### Films that contain aluminium: surface energy and mean nearest-neighbour distance

Values of surface energy and mean nearest-neighbour distance for 10 films that contain aluminium. They were calculated in SevenNet with SevenNet-0.

\begin{tabular}{lrrrr}
\hline
crystal & crystal structure & film & surface energy (J/m²) & mean nearest-neighbour distance (Å) \\
\hline
Al2Ga3Sb5(11-20) & R3m & 6.6 Å & 0.39 & 2.6605 \\
Al3Cu(110) & P4/mmm & 9.8 Å & 0.67 & 2.6203 \\
AlGaSbAs(11-20) & R3m & 10.5 Å & 0.44 & 2.5072 \\
Al2CuAg(11-20) & P-6m2 & 5.7 Å & 0.85 & 2.4999 \\
MnAlGe(100) & P4/nmm & 3.8 Å & 1.06 & 2.4766 \\
AlGa5As6(010) & Cm & 18.3 Å & 0.54 & 2.4707 \\
AlCo(110) & CsCl type & 16.1 Å & 1.98 & 2.4367 \\
Al2CoNi2(010) & Imm2 & 3.5 Å & 2.04 & 2.4123 \\
Al3GaAs3P(010) & Cm & 8.0 Å & 0.63 & 2.3960 \\
AlN(10-10) & wurtzite & 16.3 Å & 2.08 & 1.8643 \\
\hline
\end{tabular}

The surface energy mostly runs against the mean nearest-neighbour distance. A larger mean nearest-neighbour distance tends to mean a lower surface energy. An example that breaks the trend is MnAlGe(100), whose mean nearest-neighbour distance of 2.4766 Å is larger than the 2.3960 Å of Al3GaAs3P(010), but whose surface energy of 1.06 J/m² is higher than the 0.63 J/m² of Al3GaAs3P(010). Al3Cu(110) and AlGa5As6(010) also break the trend. Al3Cu(110) has the larger mean nearest-neighbour distance (2.6203 Å against 2.4707 Å), but its surface energy of 0.67 J/m² is higher than the 0.54 J/m² of AlGa5As6(010).